### A survey of ionisation energy and minimum direct gap in films that contain phosphorus

Listed below are 20 films that contain phosphorus together with their ionisation energy and minimum direct gap, as calculated with HSE06 in VASP 6.6.1. Before these calculations, all structures were relaxed with r2SCAN.

| crystal | crystal structure | film | ionisation energy (eV) | minimum direct gap (eV) |
|---|---|---|---|---|
| TaNbP2(010) | Pc | 14.1 Å | 4.0 | 0.26 |
| GaInP2(11-20) | P3m1 | 6.0 Å | 5.9 | 2.11 |
| Al2In3As3P2(11-20) | R3m | 6.2 Å | 5.7 | 1.31 |
| B3P2N(100) | Imm2 | 7.5 Å | 6.1 | 2.16 |
| In3P2N(11-20) | P3m1 | 3.9 Å | 6.0 | 2.58 |
| In3As2P(100) | I-4m2 | 8.5 Å | 5.4 | 1.62 |
| ZnIn4P4S(11-20) | R3m | 6.2 Å | 5.7 | 1.41 |
| Al5SbAs2P2(010) | Imm2 | 8.1 Å | 5.4 | 1.75 |
| OsP2(010) | Pnnm | 14.7 Å | 5.9 | 1.32 |
| In5AsP3N(010) | Imm2 | 8.2 Å | 5.3 | 0.98 |
| Al2PN(11-20) | P3m1 | 3.5 Å | 6.4 | 3.76 |
| B5Sb2AsP2(11-20) | R3m | 3.4 Å | 5.9 | 2.07 |
| AlIn2P2N(11-20) | P3m1 | 5.8 Å | 5.7 | 1.63 |
| AlInP2(100) | Pmn2_1 | 4.0 Å | 6.3 | 2.99 |
| In3SbP2(010) | Imm2 | 19.3 Å | 4.9 | 0.99 |
| BaCdPF(100) | P4/nmm | 13.1 Å | 4.0 | 1.81 |
| AlTlAsP(11-20) | P3m1 | 10.3 Å | 5.3 | 1.26 |
| Al4InSb4P(100) | I-4 | 19.2 Å | 5.3 | 1.18 |
| AlGeP(11-20) | P3m1 | 9.8 Å | 5.4 | 0.96 |
| Al2In2P3N(11-20) | P3m1 | 9.6 Å | 5.7 | 1.56 |

In this set, no crystal exceeds Al2PN(11-20) in minimum direct gap (3.76 eV), and none falls below TaNbP2(010) (0.26 eV). As a rule, crystals with a larger minimum direct gap also tend to have a higher ionisation energy, though the tendency is not strict. A counterexample is provided by BaCdPF(100) and Al2In3As3P2(11-20). With a minimum direct gap of 1.81 eV, BaCdPF(100) lies above Al2In3As3P2(11-20) at 1.31 eV, but its ionisation energy, at 4.0 eV, is lower than the 5.7 eV found for Al2In3As3P2(11-20). The pair of Al5SbAs2P2(010) and OsP2(010) also runs against the trend. The minimum direct gap of Al5SbAs2P2(010) is larger, at 1.75 eV compared with 1.32 eV for OsP2(010), but its ionisation energy of 5.4 eV is lower than the 5.9 eV found for OsP2(010).